Refractive index, minimum optical phonon frequency and maximum zone-centre phonon frequency without LO shift of crystals of four elements

Listed below are 18 crystals of four elements together with their refractive index, minimum optical phonon frequency and maximum zone-centre phonon frequency without LO shift. All values were obtained from PBEsol calculations performed in the unnamed code.

| crystal | structure | long-wavelength refractive index | min. optical phonon at Γ (cm⁻¹) | max. phonon at Γ, no LO shift (cm⁻¹) |
|---|---|---|---|---|
| GaAgSnS4 | I-4 | 2.704 | 57 | 345.6 |
| BaYSe2F | P4/mmm | 2.412 | 41 | 431.1 |
| Ba2Ti3PbO9 | P-3m1 | 2.701 | −166 | 749.2 |
| Sc2AlIn2N5 | R-3m | 2.983 | 94 | 661.2 |
| Ba3Ti2SnO9 | P-3m1 | 2.395 | 85 | 742.2 |
| Ba2CdSe2F2 | P-4m2 | 2.246 | 61 | 278.5 |
| CaTi2PbO6 | Pmm2 | 2.377 | 81 | 748.7 |
| Li2CuPS4 | I-4 | 2.424 | 82 | 506.2 |
| Al2SiGeO7 | Cm | 1.800 | −46 | 1096.0 |
| LiGaSiSe4 | I-4 | 2.496 | 64 | 425.2 |
| KHf2BiO6 | I-42m | 2.422 | −147 | 790.9 |
| Sr2ZrTiO6 | I4/m | 2.317 | −35 | 807.2 |
| Cs4HfGeCl12 | R-3m | 1.732 | 25 | 321.8 |
| MgAlGaSe4 | I-4 | 2.495 | 77 | 363.1 |
| LuScV2O8 | I-4m2 | 2.191 | 92 | 924.4 |
| Cs4ZrGeCl12 | R-3m | 1.741 | 26 | 331.8 |
| Zn2BeSe2S | P3m1 | 2.566 | 50 | 528.1 |
| GaCuSiSe4 | I-4 | 2.989 | 73 | 407.3 |

Values of the refractive index lie between 1.732, for Cs4HfGeCl12, and 2.989, for GaCuSiSe4. The values of the refractive index and of the minimum optical phonon frequency appear unrelated across these crystals. A similar refractive index does not imply a similar minimum optical phonon frequency: CaTi2PbO6 (2.377, 81 cm⁻¹) and KHf2BiO6 (2.422, −147 cm⁻¹) are an example. Separating the 3 crystals that contain germanium from the others gives mean values of the refractive index of 1.758 and 2.515, respectively. A negative value in the phonon frequency column represents an imaginary frequency. Its presence shows that the structure is not stable in this form.